**Calculated mean nearest-neighbour distance and electron affinity of single layers that contain oxygen**

What follows is a table of 9 single layers that contain oxygen with their mean nearest-neighbour distance and electron affinity, each value calculated with PBEsol in VASP.

```
crystal  mean nearest-neighbour distance (Å)  electron affinity (eV)
HfO2                                   2.086                   3.030
Na2O                                   2.291                   1.520
BiIO                                   2.675                   4.732
SbPO4                                  1.621                   2.298
TiO2                                   1.962                   5.619
ZrO2                                   2.107                   3.400
PbSO3                                  1.696                   2.006
HfSO4                                  1.569                   4.957
GeSnO4                                 1.963                   5.532
```

As far as this table goes, the mean nearest-neighbour distance shows no clear dependence on the electron affinity.